Computed density of states near the Fermi level and maximum atomic spin moment of point defects in crystals that contain cobalt

Using GPAW and LDA, we determined the density of states near the Fermi level and maximum atomic spin moment of 19 point defects in crystals that contain cobalt. The table summarizes these results. Structural relaxation had been performed beforehand with PBEsol.

```
crystal,crystal structure,defect,DOS within 0.4 eV of the Fermi level (states/eV per atom),max. spin moment of an atom (μB)
Co,hcp,"6.25% Ag, −1.2% biaxial strain in the (0001) plane",1.07,1.576
Ti3Co3SiGe2,P-62m,16.7% Ru,0.78,0.090
Co3Ir2,P-6m2,25% Ni,1.30,1.650
Fe5Co3,Im-3m,"Co vacancy, cell of 31 atoms",0.89,2.578
TiAlCo4,F-43m,"Pb-doped, cell of 24 atoms",1.35,0.000
Co2Ni3Pd,P3m1,"16.7% Zn, −3% biaxial strain in the (0001) plane",1.17,1.683
Nb3Co3Si2Ge,P-6,25% Ga,0.89,0.000
MnCo2Sn,Heusler,25% Ga,0.56,3.077
TiTaCoRu,P4mm,25% Ni,0.99,0.227
CoSi,CsCl type,12.5% Pt,0.81,0.229
Co2Pt,CdI2 type,25% Cu,1.03,1.702
TaNbCo6,Fm-3m,"Ta vacancy, cell of 31 atoms",1.35,0.404
CoNiPd,P-3m1,25% Zn,1.24,1.781
Al2Co,CdI2 type,25% Ga,0.68,0.333
FeCo,CsCl type,"Be-doped, cell of 32 atoms",0.97,2.582
Co3S4,Fd-3m,16.7% Al,0.65,0.523
Mn2Co21B6,Fm-3m,"Mn interstitial, cell of 30 atoms",1.14,2.146
Zn2Co3,P3m1,16.7% Al,0.86,1.575
YCo5,P6/mmm,10% Cu,1.41,1.387
```

The extremes of the density of states near the Fermi level were 1.41 states/eV per atom for YCo5 with 10% Cu and 0.56 states/eV per atom for MnCo2Sn with 25% Ga. The values gave no indication of a clear link between the maximum atomic spin moment and the density of states near the Fermi level.